Computed values for crystals of two elements: exciton binding energy and energy of the first bright exciton

The table covers 9 crystals of two elements. Its columns give the exciton binding energy and energy of the first bright exciton, as calculated with HSE06+BSE in VASP 6.6.1. Structure relaxation was done earlier, with r2SCAN. Unlike the other values, the mean atomic mass follows directly from the formula.

| crystal | structure | binding energy of the lowest direct exciton (eV) | first bright exciton (eV) | mean atomic mass (u) |
|---|---|---|---|---|
| HfSe2 | I-42d | 0.56 | 2.4 | 112.1 |
| Rb2Te | antifluorite | 0.56 | 2.3 | 99.5 |
| Rb2Se | antifluorite | 0.61 | 2.4 | 83.3 |
| Ta2O5 | C2/c | 0.50 | 4.4 | 63.1 |
| BaO2 | Pa-3 | 2.12 | 2.3 | 56.4 |
| ZrO2 | Pca2_1 | 0.57 | 5.1 | 41.1 |
| V2O5 | Pmmn | 1.21 | 3.0 | 26.0 |
| MgO | rock salt | 0.62 | 6.0 | 20.2 |
| MgO2 | Pa-3 | 3.96 | 5.3 | 18.8 |

The energy of the first bright exciton and the mean atomic mass tend to move in opposite directions. A higher energy of the first bright exciton usually goes with a lower mean atomic mass. HfSe2 goes against this tendency when set beside BaO2. Its energy of the first bright exciton is higher (2.4 eV against 2.3 eV). Its mean atomic mass is higher (112.1 u against 56.4 u). Averaged over the 6 crystals that contain oxygen, the energy of the first bright exciton is 4.3 eV. Averaged over the others, it is 2.4 eV.